Computed maximum atomic spin moments of crystals of three elements

We calculate the maximum atomic spin moments of 10 crystals of three elements with PBE, using VASP 6.6.1, and collect the results in the table below. We compute the mean atomic mass from the formula rather than from the simulations.

```
crystal   structure  max. spin moment of an atom (μB)  mean atomic mass (u)
MnFePt2      P4/mmm                               3.7                125.24
NiPdRu         Fmm2                               0.4                 88.73
Fe3NiPt        P2/m                               2.7                 84.26
YIn2Ni9      P4/mbm                               0.2                 70.57
Zr3Fe3B       Fd-3m                               2.2                 64.57
Mn2Co3Ge   P6_3/mmc                               3.5                 59.88
CdCoO3          R-3                               0.7                 43.87
ScNi6Si6     P6/mmm                               0.0                 43.51
CdFe3O4        Fmmm                               3.3                 42.99
Ti4CrN5        R-3m                               2.3                 31.35
```

We find no clear connection between the maximum atomic spin moment and the mean atomic mass here. MnFePt2 has the largest maximum atomic spin moment in the table (3.7 μB), and ScNi6Si6 has the smallest maximum atomic spin moment (0.0 μB). For the 4 crystals that contain iron, the mean maximum atomic spin moment is 3.0 μB, compared with 1.2 μB for the rest.